The following table presents the formation energy, density and mean nearest-neighbour distance of 19 crystals that contain nitrogen, as calculated with PET-OMAD-S using UPET 0.3.1. Unlike the other quantities, the mean atomic mass is determined by the formula alone and was not calculated.

```
crystal     structure  formation energy (eV/atom)  density (g/cm³)  mean nearest-neighbour distance (Å)  mean atomic mass (u)
Hf3C2N           Immm                     -1.3997             13.3                                 2.28                 95.58
Ta2N3            Pnma                     -1.2670             13.7                                 2.12                 80.78
Y3Si6N11         P4bm                     -1.4747              4.1                                 1.81                 29.47
AlGa5N6            R3                     -0.7571              5.7                                 1.92                 38.30
Ba2CdN2        I4/mmm                     -0.3407              5.9                                 2.26                 83.02
TaNb2N3            Cm                     -1.3568             10.6                                 2.21                 68.13
Ga2In3N5          R3m                     -0.1797              6.6                                 2.03                 55.39
Ga6Sb5N            Cm                     -0.0121              5.7                                 2.41                 86.76
AlWN2           P-6m2                     -0.5713             10.4                                 2.12                 59.71
AlGaPN          P-6m2                      0.0108              3.8                                 2.23                 35.42
Al6As2PN3        P31m                     -0.5871              3.4                                 2.04                 32.06
AlGa2N3        P6_3mc                     -0.9013              5.2                                 1.92                 34.74
ScInB2N4         P3m1                     -0.3839              4.8                                 1.70                 29.68
Ga3SbN2         I-4m2                     -0.1514              6.1                                 2.13                 59.82
Ta5WN6             Cm                     -1.1521             14.6                                 2.07                 97.72
Al5BN6           P3m1                     -1.3027              3.3                                 1.80                 19.15
Sc3GaIn2N6         R3                     -0.9789              5.1                                 2.04                 43.19
Nb3C2N         P6_322                     -0.8507              8.2                                 2.21                 52.79
HfTi2CN2         Imm2                     -1.6479              8.5                                 2.13                 52.37
```

The table shows a tendency for the mean nearest-neighbour distance to increase along with the mean atomic mass, such that crystals with a higher mean atomic mass mostly have a larger mean nearest-neighbour distance. Ta5WN6 and AlGaPN do not follow the tendency. The mean atomic mass is 97.72 u for Ta5WN6 and 35.42 u for AlGaPN, so higher for Ta5WN6, while the mean nearest-neighbour distance of Ta5WN6 (2.07 Å) is smaller than that of AlGaPN (2.23 Å). The values of the mean nearest-neighbour distance span the interval between 1.70 Å, found for ScInB2N4, and 2.41 Å, found for Ga6Sb5N.